Calculated defect formation energy and maximum shift of a host atom for a set of point defects in crystals that contain selenium

The table below collects the defect formation energy and maximum shift of a host atom of 16 point defects in crystals that contain selenium, all of which were calculated at the PET-MAD-S 1.6 level with UPET 0.3.1.

| crystal | crystal structure | defect | defect formation energy (eV) | max. shift of a host atom (Å) |
|---|---|---|---|---|
| Ti3Se4 | P6_3/m | Se vacancy (6-fold site), cell of 27 atoms | 3.75 | 0.1 |
| Pb4TeSe3 | Cmmm | Se vacancy (site 2 of 2), cell of 31 atoms | 2.82 | 0.2 |
| TiSe | NiAs type | B interstitial, cell of 37 atoms | 2.37 | 0.2 |
| Ga2TeSe | – | Se-on-Ga antisite (next to 1 Ga and 3 Se), sheet, cell of 36 atoms | 2.23 | 0.4 |
| WTeSe | – | Te vacancy, sheet, cell of 35 atoms | 2.22 | 0.3 |
| GeSe2 | – | Se-on-Ge antisite, sheet, cell of 36 atoms | 1.79 | 0.4 |
| CdSn3Se4 | R-3m | Se-on-Sn antisite (site 2 of 2), cell of 32 atoms | 1.64 | 0.3 |
| Hg4TeSeS2 | P-4m2 | Hg interstitial, cell of 33 atoms | 1.31 | 2.5 |
| ZnCd2Se2S | I-4m2 | S interstitial, cell of 31 atoms | 1.27 | 1.2 |
| TiSeS | – | Se vacancy, sheet, cell of 35 atoms | 1.09 | 0.4 |
| Cd2HgSeS2 | P3m1 | H interstitial, cell of 25 atoms | 0.68 | 0.7 |
| Tl3AsSe3 | R3m | Tl interstitial, cell of 29 atoms | 0.39 | 0.6 |
| Cd3Se2S | P-3m1 | Se-on-S antisite, cell of 24 atoms | 0.18 | 0.0 |
| SrHfSe6 | – | Hf-on-Sr antisite, sheet, cell of 32 atoms | 0.04 | 0.3 |
| BiSbTe2Se | – | Se-on-Te antisite (site 1 of 4), sheet, cell of 20 atoms | -0.09 | 0.1 |
| Zn4Te2SeS | P-42m | S-on-Se antisite, cell of 32 atoms | -0.13 | 0.1 |

The defect formation energy spans the range from -0.13 eV for the S-on-Se antisite in Zn4Te2SeS to 3.75 eV for the Se vacancy in Ti3Se4. No consistent connection between the maximum shift of a host atom and the defect formation energy emerges from these data. For the 3 crystals that contain titanium, the mean defect formation energy comes to 2.40 eV, and for the remaining crystals to 1.10 eV. Throughout, the defects are taken to be neutral, and their energies are referred to the pure elements with which atoms are exchanged.